**Computed volume per atom, elastic constant C13 and elastic constant C33 for crystals of two elements**

Calculations with PET-OMat-S in UPET gave the volume per atom, elastic constant C13 and elastic constant C33 of 8 crystals of two elements, which are listed in the table.

```
crystal           volume per atom (Å³)  C13 (GPa)  C33 (GPa)
AuBi (NiAs type)                 26.27      60.79     111.00
TaS4 (P4/mcc)                    18.56      11.11     154.14
Nb4W3 (R-3m)                     17.85     151.24     313.82
CrAl5 (R-3c)                     14.85      64.45     185.53
Al5Co (R-3c)                     14.55      98.97     141.03
Nb2C (CdI2 type)                 14.30     128.21     392.82
Co2Ag (I4/mmm)                   13.26     111.19     166.66
TaN (NiAs type)                  10.92     234.80     573.99
```

Across the table, the elastic constant C13 ranged from 11.11 GPa for TaS4 to 234.80 GPa for TaN. The elastic constant C33 mostly rose with the elastic constant C13 across the table. Against this, AuBi had a higher elastic constant C13 than TaS4 (60.79 GPa and 11.11 GPa), while its elastic constant C33 was lower (111.00 GPa and 154.14 GPa).